**Calculated maximum shift of a host atom, outward shift of the neighbours and defect formation energy of point defects in crystals that contain oxygen**

For 7 point defects in crystals that contain oxygen, the table gives the maximum shift of a host atom, outward shift of the neighbours and defect formation energy, all calculated in SevenNet 0.13.0 at the SevenNet-0 level.

| crystal | crystal structure | defect | max. shift of a host atom (Å) | mean outward shift of neighbours (Å) | defect formation energy (eV) |
|---|---|---|---|---|---|
| CaMg4O5 | R-3m | Ca-on-Mg antisite (site 2 of 2), cell of 40 atoms | 0.10 | 0.097 | -0.02 |
| Zr3TiO8 | I-42m | Ti-on-Zr antisite (4-fold site), cell of 24 atoms | 0.24 | -0.195 | 1.00 |
| IrO2 | P4_2/mnm | Ir vacancy, cell of 23 atoms | 0.18 | 0.133 | 2.66 |
| LaInO | P4/nmm | In-on-La antisite, cell of 24 atoms | 0.19 | 0.185 | 3.71 |
| HfO2 | P4_2/nmc | Hf vacancy, −3% biaxial strain in the (001) plane, cell of 23 atoms | 0.28 | 0.247 | 4.49 |
| BaZnBO3F | P-6 | O vacancy, cell of 27 atoms | 0.52 | -0.217 | 5.43 |
| MgZnO2 | Cm | O vacancy (site 3 of 8), cell of 31 atoms | 0.26 | -0.082 | 5.47 |

Among these, the O vacancy in BaZnBO3F has the largest maximum shift of a host atom (0.52 Å) and the Ca-on-Mg antisite in CaMg4O5 has the smallest maximum shift of a host atom (0.10 Å). On the whole, a larger maximum shift of a host atom goes along with a higher defect formation energy in this table. The Ti-on-Zr antisite in Zr3TiO8 and the Ir vacancy in IrO2 go against the trend. With 0.24 Å against 0.18 Å, the Ti-on-Zr antisite in Zr3TiO8 has the larger maximum shift of a host atom, yet its defect formation energy of 1.00 eV is lower than the 2.66 eV of the Ir vacancy in IrO2. These are neutral defects, with energies given for exchange of atoms with the pure elements.